**Crystals that contain tellurium: density and mean nearest-neighbour distance**

The 14 crystals that contain tellurium in the table below are compared by their density and mean nearest-neighbour distance, which were computed with SevenNet at the SevenNet-l3i5 level. Unlike the other columns, the mean atomic mass was not calculated but taken from the formula of each crystal.

```
crystal	density (g/cm³)	mean nearest-neighbour distance (Å)	mean atomic mass (u)
Ca4Te3Se (Pm-3m)	4.14	3.1472	78
ZnAl2Te2Se2 (C2)	4.43	2.5140	76
Cd3TeSeS (Imm2)	5.21	2.6731	96
Ge8Te3Se2S3 (C2/m)	5.36	2.6916	76
ZnCdTe2 (P3m1)	5.44	2.7431	108
AlInCu2Te4 (I-4)	5.47	2.6395	97
AgInTe2 (P-4m2)	5.65	2.8199	119
AlTlCdTe4 (I-4)	5.67	2.7362	122
Zn3PbTe2Se2 (Pm)	5.73	2.6040	102
Cd4Hg2TeSe5 (P3m1)	6.07	2.7102	114
AlAuTe2 (I-42d)	6.33	2.7119	120
CdTe (NiAs type)	6.84	3.0764	120
CdHg4Te5 (Imm2)	7.00	2.8776	155
PdPtTe4 (P2_1/c)	8.94	2.7634	135
```

Crystals with a higher mean atomic mass tend to have a higher density as well, although this is a general tendency and not a strict rule. When AgInTe2 and Zn3PbTe2Se2 are compared, the tendency is reversed: AgInTe2 has the higher mean atomic mass, 119 u against 102 u, yet its density is lower, 5.65 g/cm³ against 5.73 g/cm³. This is not the only exception, as the values for AlTlCdTe4 and Cd4Hg2TeSe5 show too: at 122 u, the mean atomic mass of AlTlCdTe4 is higher than the 114 u of Cd4Hg2TeSe5, but the density of AlTlCdTe4, 5.67 g/cm³, is lower than the 6.07 g/cm³ of Cd4Hg2TeSe5. Although the atoms of AlTlCdTe4 are heavier, it is the less dense of the two. This is because they take up more room, with a volume per atom of 35.712 Å³ compared with 31.286 Å³ for Cd4Hg2TeSe5, and density is the mean atomic mass divided by the volume per atom. The two ends of the range of density are PdPtTe4, with the highest density of 8.94 g/cm³, and Ca4Te3Se, with the lowest density of 4.14 g/cm³. A mean density of 5.16 g/cm³ is found for the 6 crystals that contain selenium, against 6.42 g/cm³ for all the others.